### Computed maximum gap near the Fermi level, distance to the site's neighbours and substitution energy for mercury-doped crystals

The values in the table below are the maximum gap near the Fermi level, distance to the site's neighbours and substitution energy of 9 mercury-doped crystals, calculated with PBE using the unnamed code.

| crystal | crystal structure | defect | max. gap near the Fermi level (eV) | mean distance to neighbours (Å) | substitution energy (eV) |
|---|---|---|---|---|---|
| Al2In5AsP6 | Imm2 | Hg-doped, cell of 28 atoms | 0.637 | 2.58 | 2.09 |
| AlAgSe2 | I2_12_12_1 | Hg-doped, −1.5% biaxial strain in the (100) plane, cell of 32 atoms | 0.777 | 2.82 | 1.01 |
| ScAlIn2N4 | P-42m | Hg-doped, cell of 32 atoms | 0.817 | 2.32 | 5.92 |
| ScAl2In3N6 | P31m | Hg-doped, cell of 36 atoms | 0.844 | 2.27 | 3.32 |
| AlB2P3 | Cmc2_1 | Hg-doped, cell of 72 atoms | 0.994 | 2.47 | 2.47 |
| Ga3InSe4 | – | Hg-doped, sheet, cell of 32 atoms | 1.130 | 2.66 | 1.41 |
| Al2GaInO6 | Cm | Hg-doped, cell of 30 atoms | 1.625 | 2.31 | 7.84 |
| ScGaO3 | Cm | Hg-doped, cell of 30 atoms | 2.208 | 2.36 | 8.99 |
| Li2ZrTeO6 | R3 | Hg-doped, cell of 40 atoms | 2.334 | 2.18 | 5.26 |

The substitution energy tends to move opposite to the distance to the site's neighbours, in the sense that crystals whose distance to the site's neighbours is larger mostly have a lower substitution energy. Not every pair fits, though. Hg-doped ScGaO3 has a distance to the site's neighbours of 2.36 Å and Hg-doped ScAl2In3N6 one of 2.27 Å, so Hg-doped ScGaO3 is the one with the larger distance to the site's neighbours, and still its substitution energy of 8.99 eV is higher than the 3.32 eV of Hg-doped ScAl2In3N6. Among the crystals that contain oxygen, of which there are 3, the mean distance to the site's neighbours comes to 2.28 Å. The other crystals have a mean of 2.52 Å. No crystal in the table has a distance to the site's neighbours above that of Hg-doped AlAgSe2, which is 2.82 Å, or below that of Hg-doped Li2ZrTeO6, which is 2.18 Å.

These are neutral defects, and their energies assume the atoms are exchanged with the pure elements.